# Table of substitution energy and maximum gap near the Fermi level for point defects in crystals that contain aluminium

For 10 point defects in crystals that contain aluminium, the table lists substitution energy and maximum gap near the Fermi level as calculated at the PBEsol level in the unnamed code.

```
crystal	crystal structure	defect	substitution energy (eV)	max. gap near the Fermi level (eV)
Mg2AlAgTe4	I-42m	Cd-doped, cell of 40 atoms	1.11	1.6
AlHO2	Pa-3	F-doped, cell of 32 atoms	3.47	4.0
AlGa2SbP2	Imm2	Ge-doped, −2.25% biaxial strain in the (001) plane, cell of 30 atoms	1.28	0.5
Al3GaO6	Cm	H-doped, cell of 40 atoms	7.03	3.9
AlGa2As3	Imm2	Bi-doped, +0.75% biaxial strain in the (001) plane, cell of 30 atoms	1.14	0.7
ZnAlNO	Pmc2_1	Cl-doped, cell of 32 atoms	4.83	1.8
ScAl2N3	P6_3mc	Fe-doped, cell of 36 atoms	3.75	0.9
AlBN2	Pmc2_1	Si-doped, cell of 64 atoms	1.55	2.4
LaAlO3	R-3c	Sn-doped, cell of 40 atoms	7.20	4.1
AlAgHg2S4	I-42m	Cd-doped, cell of 40 atoms	-0.21	0.4
```

Crystals with a larger maximum gap near the Fermi level mostly have a higher substitution energy as well. Cd-doped Mg2AlAgTe4 and Ge-doped AlGa2SbP2 go against this: Cd-doped Mg2AlAgTe4 has the larger maximum gap near the Fermi level of the two (1.6 eV against 0.5 eV), yet its substitution energy is lower (1.11 eV against 1.28 eV). The energies below are for neutral defects, taking the pure elements as the source and sink of the exchanged atoms.